With PBEsol+SOC in VASP 6.6.1, the net spin moment per atom and density of states near the Fermi level were calculated for 11 crystals that contain iron. The results are listed in the table. Relaxation of the structures was done beforehand, with r2SCAN.

| crystal | structure | net moment per atom (μB) | DOS within 0.2 eV of the Fermi level (states/eV per atom) |
|---|---|---|---|
| Fe7Co | Fm-3m | 2.47 | 1.23 |
| Fe2CoSn | F-43m | 1.37 | 0.72 |
| Fe3Ge | P6_3/mmc | 1.62 | 0.66 |
| Fe2NiSn | F-43m | 1.28 | 0.77 |
| MnFe7 | Fm-3m | 2.70 | 1.26 |
| Fe2IrSn | F-43m | 1.31 | 0.64 |
| SrLaFe2O5 | P4/mmm | 0.83 | 0.45 |
| Fe2PtSn | F-43m | 1.35 | 0.61 |
| CaFeSbF | P4/nmm | 0.63 | 0.29 |
| Fe2RuSn | F-43m | 1.30 | 0.67 |
| Sc2Zn4FeGe2 | I4/mmm | 0.20 | 0.45 |

- Of all entries, the net spin moment per atom of MnFe7 is largest (2.70 μB). That of Sc2Zn4FeGe2 is smallest (0.20 μB).
- A tendency is seen between density of states near the Fermi level and net spin moment per atom. Where the density of states near the Fermi level is higher, the net spin moment per atom is mostly larger too.
- One exception is Fe2NiSn compared with Fe3Ge: Fe2NiSn has the higher density of states near the Fermi level of the two (0.77 states/eV per atom against 0.66 states/eV per atom), yet its net spin moment per atom is smaller (1.28 μB against 1.62 μB).